Lead-doped crystals: maximum gap near the Fermi level and substitution energy

Calculations with r2SCAN+rVV10, run in VASP 6.6.1, provide the maximum gap near the Fermi level and substitution energy of the 7 lead-doped crystals in the table below.

```
crystal,crystal structure,defect,max. gap near the Fermi level (eV),substitution energy (eV)
BN,P6_3/mmc,"Pb-doped, cell of 48 atoms",3.3,8.1
Li3Sb,P6_3/mmc,"Pb-doped, cell of 24 atoms",1.0,2.3
GeBi4Se7,P-3m1,"Pb-doped, cell of 36 atoms",0.4,0.3
SiBi4Te7,P-3m1,"Pb-doped, cell of 48 atoms",0.7,0.0
Bi3SbTe5Se,Cm,"Pb-doped, cell of 40 atoms",0.5,-0.3
HgSe,P3_221,"Pb-doped, cell of 24 atoms",0.8,-0.4
GeSb4Te7,P-3m1,"Pb-doped, cell of 48 atoms",0.2,-0.5
```

Of all entries, Pb-doped BN has the highest substitution energy, at 8.1 eV, and Pb-doped GeSb4Te7 the lowest substitution energy, at -0.5 eV. As a rule, the maximum gap near the Fermi level is larger where the substitution energy is higher. Pb-doped GeBi4Se7 runs against this tendency: its substitution energy is higher than that of Pb-doped HgSe (0.3 eV against -0.4 eV), yet its maximum gap near the Fermi level is smaller (0.4 eV against 0.8 eV).

The defects are neutral, and their energies refer to atoms exchanged with the pure elements.